The table lists estimated Vickers hardness, band gap, density and mean nearest-neighbour distance for 6 crystals that contain arsenic. All values were calculated with PBEsol+D3(BJ) in GPAW 26.7.0.

```
crystal          estimated Vickers hardness (GPa)  band gap (eV)  density (g/cm³)  mean nearest-neighbour distance (Å)
AlAs (wurtzite)                               5.7          1.635            3.786                                2.437
GaAs (wurtzite)                               6.3          0.599            5.369                                2.438
Al2AsP (Pmn2_1)                               6.4          1.194            3.136                                2.373
Al3AsP2 (P3m1)                                6.5          1.165            2.899                                2.366
B2SbAs (P-4m2)                               16.1          0.722            5.954                                2.119
B2AsP (P-4m2)                                22.4          0.897            4.309                                1.981
```

As a tendency, a higher estimated Vickers hardness goes with a smaller mean nearest-neighbour distance. One exception involves GaAs and AlAs. Of the two, GaAs has the higher estimated Vickers hardness, 6.3 GPa to 5.7 GPa. Its mean nearest-neighbour distance, at 2.438 Å, is larger than the 2.437 Å of AlAs. The band gaps here come from PBEsol+D3(BJ). They are usually smaller than measured values.